## Calculated maximum atomic spin moment, band gap and mean nearest-neighbour distance across crystals of space group Fm-3m

Calculations with PBE in Quantum ESPRESSO supply the maximum atomic spin moment, band gap and mean nearest-neighbour distance of 15 crystals of space group Fm-3m, which the following table sets side by side. We take the mean atomic mass straight from each formula rather than from the calculations.

```
crystal    max. spin moment of an atom (μB)  band gap (eV)  mean nearest-neighbour distance (Å)  mean atomic mass (u)
Ba2MgIrO6                             1.072            0.0                                2.163                  58.7
Sr2CdReO6                             0.434            0.0                                2.153                  57.0
Ni3Pt                                 0.672            0.0                                2.519                  92.8
ZrVF6                                 2.158            1.1                                2.035                  32.0
K3MoBr6                               2.119            1.6                                2.939                  69.3
FeMo3                                 2.213            0.0                                2.681                  85.9
Ba2CdOsO6                             0.853            0.0                                2.180                  67.3
AlFe3                                 2.453            0.0                                2.486                  48.6
NaLi2CrF6                             2.356            2.3                                2.128                  20.3
Ni7Cu                                 0.655            0.0                                2.494                  59.3
La2VMnO6                              3.405            0.0                                2.103                  48.0
SrRu2PbO6                             0.968            0.0                                2.153                  59.3
Ru3Si                                 1.014            0.0                                2.608                  82.8
Ni3Au                                 0.612            0.0                                2.550                  93.3
MnFeNi6                               3.217            0.0                                2.514                  57.9
```

The largest mean nearest-neighbour distance belongs to K3MoBr6 (2.939 Å) and the smallest to ZrVF6 (2.035 Å). Where the mean nearest-neighbour distance is larger, the mean atomic mass tends to be higher too. With a mean nearest-neighbour distance of 2.486 Å, AlFe3 outranks SrRu2PbO6 at 2.153 Å. Its mean atomic mass, however, comes out lower: 48.6 u for AlFe3 against 59.3 u for SrRu2PbO6. K3MoBr6 likewise defies the tendency when set against Ni3Pt. Its mean nearest-neighbour distance reaches 2.939 Å, while Ni3Pt stops at 2.519 Å. Yet the mean atomic mass of K3MoBr6, 69.3 u, is lower than that of Ni3Pt, 92.8 u. With a mean nearest-neighbour distance of 2.519 Å against 2.514 Å, Ni3Pt and MnFeNi6 look alike, yet their mean atomic masses differ clearly: 92.8 u for Ni3Pt, 57.9 u for MnFeNi6.